# Films that contain carbon: minimum direct gap and ionisation energy

This data set lists the minimum direct gap and ionisation energy of 6 films that contain carbon. All values were calculated with RPBE in GPAW. The crystal structures had been relaxed beforehand with PBE, not with the method used for these calculations.

```
crystal        crystal structure              film  minimum direct gap (eV)  ionisation energy (eV)
TiSiC2(11-20)               P3m1             9.7 Å                     0.96                    4.07
SiSnC2(11-20)             P6_3mc             6.7 Å                     0.73                    4.74
Si2GeC(11-20)               P3m1             3.5 Å                     0.66                    4.66
Li2CO3(001)                 C2/c             5.8 Å                     4.92                    5.80
SiC(10-10)              wurtzite  13.4 Å, H-capped                     2.96                    4.87
SiCO4(110)                C222_1             9.0 Å                     4.95                    8.43
```

SiCO4(110) has the highest ionisation energy of all entries, at 8.43 eV. At the other end is TiSiC2(11-20), with 4.07 eV. As a rule, though not without exception, a larger minimum direct gap is accompanied by a higher ionisation energy in this set. One counter-example is TiSiC2(11-20), whose minimum direct gap of 0.96 eV is larger than the 0.73 eV of SiSnC2(11-20). Even so, its ionisation energy is lower, at 4.07 eV compared with 4.74 eV. For Li2CO3(001) and SiCO4(110), the minimum direct gap is much the same, 4.92 eV as against 4.95 eV. The ionisation energy is not: 5.80 eV for Li2CO3(001) and 8.43 eV for SiCO4(110).